Listed are 14 crystals of space group P3m1 with their densities of states near the Fermi level, as calculated by LDA in FLEUR MaX-R8.1. All calculations were performed on structures relaxed with rev-vdW-DF2. The mean atomic mass follows directly from the formula of each crystal and is not a calculated result.

| crystal | mean atomic mass (u) | DOS within 0.2 eV of the Fermi level (states/eV per atom) |
|---|---|---|
| Si4GeC3 | 27.6 | 0.22 |
| ZrSi3Ge2C2 | 43.1 | 0.38 |
| Si2Ge2SnC | 55.4 | 0.27 |
| NbCrSe2S2 | 61.2 | 0.53 |
| Cu2SnPbS5 | 68.1 | 0.70 |
| Ge2SnC | 69.0 | 0.45 |
| NbWSeS3 | 75.3 | 0.46 |
| TiReSe2S2 | 76.0 | 0.79 |
| NbReSe2S2 | 83.5 | 0.78 |
| Pt3SeS5 | 91.6 | 0.07 |
| CdSiGe2Te5 | 102.6 | 0.60 |
| Ge2Pb5C3 | 121.7 | 0.29 |
| ReWTe3S | 130.8 | 0.56 |
| HgSbAs | 132.4 | 0.30 |

The mean atomic mass and the density of states near the Fermi level do not appear to be related in any clear way here. Averaged over the 3 crystals that contain rhenium, the density of states near the Fermi level is 0.71 states/eV per atom. For the remaining crystals the average is 0.39 states/eV per atom. NbWSeS3 and TiReSe2S2 have nearly the same mean atomic mass (75.3 u and 76.0 u) but clearly different values of the density of states near the Fermi level (0.46 states/eV per atom and 0.79 states/eV per atom). The highest density of states near the Fermi level in the table is found for TiReSe2S2 (0.79 states/eV per atom), the lowest for Pt3SeS5 (0.07 states/eV per atom).

Some of the crystals considered exist only on paper. Calculations of this kind do not settle whether all of them can be made.